Crystals of three elements: mean nearest-neighbour distance, formation energy and band gap

The table lists the mean nearest-neighbour distance, formation energy and band gap of 15 crystals of three elements, calculated with PBE in ABINIT.

| crystal | structure | mean nearest-neighbour distance (Å) | formation energy (eV/atom) | band gap (eV) |
|---|---|---|---|---|
| Pb4Te3Se | Pm-3m | 3.2447 | -0.4301 | 0.21 |
| AlInAu | half-Heusler | 2.7599 | -0.2478 | 0.00 |
| Ag2AuRu | Pmm2 | 2.7360 | 0.3447 | 0.00 |
| Nb6SnSb | Pm-3 | 2.7160 | -0.2320 | 0.00 |
| In2TeS2 | Imm2 | 2.5950 | -0.4423 | 0.00 |
| ScCuS2 | P3m1 | 2.3586 | -1.2975 | 0.87 |
| TaW3N4 | P-3m1 | 2.1826 | -0.4026 | 0.00 |
| KNbO3 | cubic perovskite | 2.1790 | -2.5023 | 1.54 |
| Sc3GaN4 | Pm | 2.0778 | -1.3856 | 1.20 |
| KNbO3 | Amm2 | 2.0747 | -2.5157 | 2.22 |
| Hf3GeO8 | P-43m | 1.9669 | -3.0008 | 4.36 |
| TaAlO4 | P-4m2 | 1.9129 | -2.7022 | 3.07 |
| HfTi3O8 | P3m1 | 1.8238 | -3.0719 | 3.48 |
| InP2N3 | Cm | 1.7653 | -0.1747 | 0.51 |
| Si2GeO6 | C2 | 1.6430 | -2.3510 | 4.60 |

The mean nearest-neighbour distance is largest for Pb4Te3Se, at 3.2447 Å, and smallest for Si2GeO6, at 1.6430 Å. Compared pair by pair, the crystal whose band gap is larger usually has the smaller mean nearest-neighbour distance. KNbO3 (Amm2) and InP2N3 run counter to this tendency. The band gap of KNbO3 (Amm2) (2.22 eV) exceeds that of InP2N3 (0.51 eV), whereas the mean nearest-neighbour distance of KNbO3 (Amm2) (2.0747 Å) is larger than that of InP2N3 (1.7653 Å).